The table lists 14 films with (10-10) faces with their work function and mean nearest-neighbour distance, calculated with PBEsol in SIESTA.

| crystal | crystal structure | film | work function (eV) | mean nearest-neighbour distance (Å) |
|---|---|---|---|---|
| Ge3Sn3F2(10-10) | – | 11 Å, H-capped, F at the surface | 6.6 | 2.23 |
| NiTe2(10-10) | CdI2 type | 6.7 Å | 5.0 | 2.52 |
| CoCuSn2(10-10) | P-3m1 | 10.3 Å | 4.2 | 2.53 |
| Mg2Zn3(10-10) | – | 11 Å, Mg at the surface | 3.6 | 2.59 |
| Pd(10-10) | hcp | 18.8 Å | 5.3 | 2.70 |
| RhPb(10-10) | P6/mmm | 6.5 Å | 3.8 | 2.74 |
| Li2MgAu2Sn(10-10) | – | 8 Å, Mg at the surface | 3.5 | 2.77 |
| PtBi(10-10) | NiAs type | 15.1 Å | 4.1 | 2.79 |
| LiAuSn(10-10) | – | 8 Å, Sn at the surface | 4.4 | 2.82 |
| GeSn(10-10) | NiAs type | 10.0 Å | 4.0 | 2.82 |
| Sc3HfPb2(10-10) | – | 9 Å, Hf at the surface | 3.8 | 2.92 |
| YSc3Pb2(10-10) | – | 9 Å, Y at the surface | 2.9 | 3.01 |
| ScHf3(10-10) | – | 11 Å, Sc at the surface | 2.6 | 3.05 |
| Sc(10-10) | hcp | 11.4 Å | 2.6 | 3.11 |

A larger work function tends to go with a smaller mean nearest-neighbour distance in this table. For LiAuSn(10-10) and Mg2Zn3(10-10), the work function is 4.4 eV and 3.6 eV, and the mean nearest-neighbour distance is 2.82 Å and 2.59 Å. Here the crystal with the larger work function has the larger mean nearest-neighbour distance, against the tendency.